### Formation energy, elastic constant C13 and bulk modulus computed for crystals of space group R-3m

Below are formation energy, elastic constant C13 and bulk modulus of 13 crystals of space group R-3m. All values were calculated in the unnamed code with rVV10.

| crystal | formation energy (eV/atom) | C13 (GPa) | bulk modulus (GPa) |
|---|---|---|---|
| CdI2 | −0.913 | 11 | 20.5 |
| Ge4Te3Se | −0.129 | 15 | 27.4 |
| Hf3TiTe8 | −0.709 | 14 | 28.2 |
| Sb2Te2Se | −0.183 | 23 | 34.6 |
| Bi2Te2Se | −0.296 | 24 | 34.7 |
| Sc2TeSe2 | −1.460 | 16 | 35.0 |
| GeBi2Te4 | −0.189 | 24 | 35.1 |
| GeSnSb4Te8 | −0.146 | 25 | 36.0 |
| As2Te2Se | −0.052 | 23 | 37.6 |
| Sb2TeSe2 | −0.182 | 25 | 38.1 |
| Ga2Te2Se | −0.200 | 29 | 41.6 |
| La2SeCl2F2 | −3.165 | 21 | 44.3 |
| ZnCdC2N4 | −0.030 | 77 | 99.6 |

The bulk modulus ranges from 20.5 GPa for CdI2 to 99.6 GPa for ZnCdC2N4. On the whole, the bulk modulus is higher where the elastic constant C13 is higher. The trend does not hold for GeSnSb4Te8 and La2SeCl2F2. GeSnSb4Te8 has the higher elastic constant C13, 25 GPa against 21 GPa, but its bulk modulus is lower, 36.0 GPa against 44.3 GPa. Sb2Te2Se and Sc2TeSe2 also depart from the tendency: the elastic constant C13 of Sb2Te2Se is higher (23 GPa against 16 GPa), but its bulk modulus is lower (34.6 GPa against 35.0 GPa). Averaged over the 10 crystals that contain tellurium, the bulk modulus is 34.8 GPa. Over the others it is 54.8 GPa.

The calculations leave open whether every crystal here can be made. Some exist only on paper.